### A table of elastic constant C12, elastic constant C44, elastic constant C13 and mean nearest-neighbour distance for crystals of space group I-4 that contain oxygen

The table below gives the elastic constant C12, elastic constant C44, elastic constant C13 and mean nearest-neighbour distance for 15 crystals of space group I-4 that contain oxygen. All numbers come from PET-OMAD-S calculations run in UPET.

| crystal | C12 (GPa) | C44 (GPa) | C13 (GPa) | mean nearest-neighbour distance (Å) |
|---|---|---|---|---|
| BaSrWMoO8 | 56.7 | 28 | 43 | 1.928 |
| SiGeO4 | −16.8 | 32 | 20 | 1.650 |
| BAsO4 | −6.9 | 52 | 42 | 1.515 |
| VBi2PO8 | 134.5 | 41 | 98 | 1.769 |
| AlPO4 | −25.9 | 19 | 13 | 1.572 |
| CdSO4 | 8.8 | 7 | 14 | 1.603 |
| GaPO4 | −9.1 | 29 | 20 | 1.593 |
| CaMgW2O8 | 79.2 | 7 | 57 | 1.891 |
| BeSO4 | −22.7 | 42 | 24 | 1.504 |
| VBi2SbO8 | 138.6 | 29 | 84 | 1.913 |
| BNO4 | −6.6 | 125 | 90 | 1.392 |
| BaWMoPbO8 | 63.9 | 23 | 47 | 1.932 |
| BPO4 | −38.5 | 65 | 42 | 1.478 |
| Ba2WMoO8 | 55.2 | 27 | 42 | 1.941 |
| SnSiO4 | −5.4 | 21 | 16 | 1.686 |

Most crystals with a higher elastic constant C12 also show a larger mean nearest-neighbour distance. This does not have to hold for every pair. The trend does not hold for VBi2PO8 and Ba2WMoO8. VBi2PO8 has an elastic constant C12 of 134.5 GPa, while Ba2WMoO8 has 55.2 GPa. However, VBi2PO8 has a mean nearest-neighbour distance of 1.769 Å, which is smaller than the 1.941 Å of Ba2WMoO8. Likewise, BNO4 and AlPO4 go against the tendency. The elastic constant C12 is higher for BNO4 (−6.6 GPa) than for AlPO4 (−25.9 GPa). The mean nearest-neighbour distance of BNO4 (1.392 Å) is nevertheless smaller than that of AlPO4 (1.572 Å). The crystals BPO4 1.478 Å, AlPO4 1.572 Å, GaPO4 1.593 Å differ in only one element. This element moves down the group, and the mean nearest-neighbour distance increases each time. Of all crystals in the table, Ba2WMoO8 has the largest mean nearest-neighbour distance, at 1.941 Å. BNO4 has the smallest mean nearest-neighbour distance, at 1.392 Å.